For 15 oxygen vacancies we calculated the gap between filled and empty levels, outward shift of the neighbours and defect formation energy with PBEsol, running the unnamed code, and the results are summarised below.

| crystal | crystal structure | defect | gap between filled and empty levels (eV) | mean outward shift of neighbours (Å) | defect formation energy (eV) |
|---|---|---|---|---|---|
| LiCr3O8 | Pnnm | O vacancy (site 1 of 3), cell of 47 atoms | 0.0 | 0.12 | 4.16 |
| Sc2TiSiO7 | Cm | O vacancy (site 4 of 5), cell of 32 atoms | 1.1 | −0.01 | 6.14 |
| ScAlO3 | R3c | O vacancy, cell of 69 atoms | 1.9 | −0.02 | 6.61 |
| LaLuY2O6 | P3m1 | O vacancy (next to 3 La, 6 O and 3 Y), cell of 29 atoms | 1.0 | 0.02 | 6.43 |
| AlGaO3 | R-3 | O vacancy, cell of 39 atoms | 3.1 | −0.07 | 5.41 |
| GaInCu2O4 | Pmma | O vacancy (next to 1 Cu, 2 Ga and 1 In), cell of 31 atoms | 0.9 | −0.09 | 3.66 |
| TiSi2O6 | C222 | O vacancy (next to 2 Si), cell of 35 atoms | 3.7 | −0.31 | 5.54 |
| CaMo2PbO8 | I-4 | O vacancy (site 2 of 2), cell of 23 atoms | 0.7 | −0.03 | 4.94 |
| Li3AsO4 | Pmn2_1 | O vacancy (site 1 of 3), cell of 31 atoms | 3.4 | −0.21 | 3.26 |
| NbAlO4 | Pbcn | O vacancy (next to 1 Al and 2 Nb), cell of 47 atoms | 0.0 | 0.13 | 6.09 |
| Al2Ga2GeO8 | C2/m | O vacancy (next to 2 Al and 1 Ge), cell of 25 atoms | 1.7 | −0.01 | 5.35 |
| ScAlIn2O6 | P-6m2 | O vacancy (next to 3 Al), cell of 39 atoms | 0.4 | 0.05 | 5.99 |
| CaSO4 | Cmcm | O vacancy (site 1 of 2), cell of 47 atoms | 5.4 | −0.16 | 3.09 |
| Ba2CuO2F | R-3m | O vacancy, cell of 41 atoms | 1.2 | −0.15 | 4.93 |
| HfTiPb2O6 | Pmm2 | O vacancy (next to 1 Hf and 1 Ti), cell of 39 atoms | 0.7 | 0.12 | 5.03 |

In most cases a crystal with a larger gap between filled and empty levels has a smaller outward shift of the neighbours. One exception is the O vacancy in Al2Ga2GeO8, whose gap between filled and empty levels of 1.7 eV is larger than the 0.9 eV of the O vacancy in GaInCu2O4, whilst its outward shift of the neighbours, −0.01 Å, is larger than −0.09 Å. The largest outward shift of the neighbours belongs to the O vacancy in NbAlO4 (0.13 Å), the smallest outward shift of the neighbours to the O vacancy in TiSi2O6 (−0.31 Å). Each defect is neutral, and its energy assumes atoms are exchanged with the pure elements.